Crystals that contain oxygen: calculated bulk modulus, density and elastic constant C11

The bulk modulus, density and elastic constant C11 reported here for 7 crystals that contain oxygen are calculated values. I obtained them with MACE-MPA-0+D3(BJ), as implemented in MACE 0.3.16, and list them in the table.

```
crystal            bulk modulus (GPa)  density (g/cm³)  C11 (GPa)
CdO (zinc blende)                94.5             6.39      101.6
BaNa2MgN2O8 (P-3)                66.0             3.66      150.8
La5YO9 (P3m1)                   115.8             6.54      192.2
SrMnSeO6 (P312)                 102.9             4.57      213.7
Ba2GdSbO6 (Fm-3m)               127.6             6.99      259.1
LaSc2GaO6 (R3)                  156.3             5.43      280.2
HfO2 (fluorite)                 259.3            10.87      600.2
```

The calculated elastic constant C11 is lowest for CdO, with 101.6 GPa, and highest for HfO2, with 600.2 GPa. Crystals with a higher bulk modulus tend to have a higher elastic constant C11 as well, although the trend is not strict. This does not hold for CdO and BaNa2MgN2O8. Although CdO has the higher bulk modulus (94.5 GPa against 66.0 GPa), its elastic constant C11 (101.6 GPa) is lower than that of BaNa2MgN2O8 (150.8 GPa).

Calculations of this kind do not show whether all of these crystals can be made, and some of them exist only on paper.